# Table of effective hole mass, volume per atom and minimum direct gap for crystals of space group Pmn2_1

For 6 crystals of space group Pmn2_1 I ran PBE calculations in VASP. The table shows the resulting effective hole mass, volume per atom and minimum direct gap. The mean atomic mass isn't a calculated result. It follows directly from the formula.

```
crystal	hole mass (mₑ)	volume per atom (Å³)	minimum direct gap (eV)	mean atomic mass (u)
Si3Ge	0.229	21.127	0.5	39.22
TaVS5	1.143	30.515	0.7	56.03
NbVS5	1.152	30.530	0.7	43.45
BaCaH4	1.422	15.431	3.2	30.24
Cs2InAuBr6	1.689	38.570	0.6	105.70
TiGeO4	1.764	10.232	1.6	30.75
```

Of all the entries, Cs2InAuBr6 comes out with the largest volume per atom (38.570 Å³), while the smallest volume per atom belongs to TiGeO4 (10.232 Å³). As a rough trend, the entries with a larger volume per atom also have a higher mean atomic mass. It doesn't hold for every pair. For NbVS5 I get a volume per atom of 30.530 Å³ and a mean atomic mass of 43.45 u, for TaVS5 a volume per atom of 30.515 Å³ and a mean atomic mass of 56.03 u, so NbVS5 has the larger volume per atom but its mean atomic mass is lower.